**Results for films with (001) faces that contain antimony: surface energy and work function**

We calculated the surface energy and work function of 8 films with (001) faces that contain antimony with PBE, using CP2K, and the results are given below.

| crystal | crystal structure | film | surface energy (J/m²) | work function (eV) |
|---|---|---|---|---|
| LaSb(001) | rock salt | 12.9 Å | 0.497 | 3.917 |
| ScSb(001) | rock salt | 14.7 Å | 0.549 | 4.478 |
| In2Ni3Sb2(001) | C2/m | 10.3 Å | 0.821 | 4.395 |
| Ni3Sn2Sb2(001) | C2/m | 10.4 Å | 0.616 | 4.220 |
| Ru2Sb2TeS(001) | P2_1 | 12.0 Å | 1.361 | 4.150 |
| SnSb(001) | rock salt | 9.3 Å | 0.310 | 4.449 |
| CdNiSb4(001) | P2_1/c | 9.9 Å | 0.307 | 4.143 |
| PtSb2(001) | Pa-3 | 9.8 Å | 0.747 | 4.715 |

We saw no clear link between the work function and the surface energy of these crystals.